This memo collects calculated ionisation energy and band gap for 14 films that contain gallium. The calculations were run with PBE in GPAW 26.7.0 with local orbitals.

| crystal | crystal structure | film | ionisation energy (eV) | band gap (eV) |
|---|---|---|---|---|
| Al10Ga5As9P6(100) | – | 10 Å, P at the surface | 5.23 | 0.88 |
| AlGa2Sb3(100) | Imm2 | 8.8 Å | 4.50 | 0.79 |
| GaAuTeS(11-20) | R3m | 8.5 Å | 5.05 | 1.13 |
| AlGaIn2As4(010) | Cm | 10.5 Å | 4.90 | 0.91 |
| Ga2BiSb(11-20) | R3m | 9.0 Å | 4.12 | 0.37 |
| Ga4Se5S(010) | – | 12 Å, S at the surface | 5.28 | 1.27 |
| GaInSb2(11-20) | R3m | 4.5 Å | 4.67 | 1.08 |
| GaSb(10-10) | wurtzite | 11.4 Å | 4.36 | 0.48 |
| GaAs(11-20) | wurtzite | 4.1 Å | 5.37 | 1.85 |
| GaIn2Sb3(100) | I-4m2 | 4.6 Å | 4.60 | 0.82 |
| GaCuSeS(11-20) | P3m1 | 5.9 Å | 4.93 | 0.67 |
| GaAlSb2(11-20) | R3m | 4.4 Å | 4.79 | 1.23 |
| Ga2InSb2As(11-20) | P3m1 | 4.4 Å | 4.84 | 1.24 |
| Ga5Sb4As(100) | Imm2 | 4.3 Å | 4.73 | 1.09 |

In most cases, a higher ionisation energy goes together with a larger band gap. Comparing Al10Ga5As9P6(100) with GaAlSb2(11-20) shows an exception. The ionisation energy of Al10Ga5As9P6(100) is higher (5.23 eV against 4.79 eV), while its band gap is smaller (0.88 eV against 1.23 eV). A further exception appears for GaCuSeS(11-20) and GaInSb2(11-20). Although the ionisation energy of GaCuSeS(11-20) (4.93 eV) is higher than that of GaInSb2(11-20) (4.67 eV), the band gap of GaCuSeS(11-20), 0.67 eV, is smaller than the 1.08 eV found for GaInSb2(11-20). The band gap ranges from 0.37 eV for Ga2BiSb(11-20) to 1.85 eV for GaAs(11-20).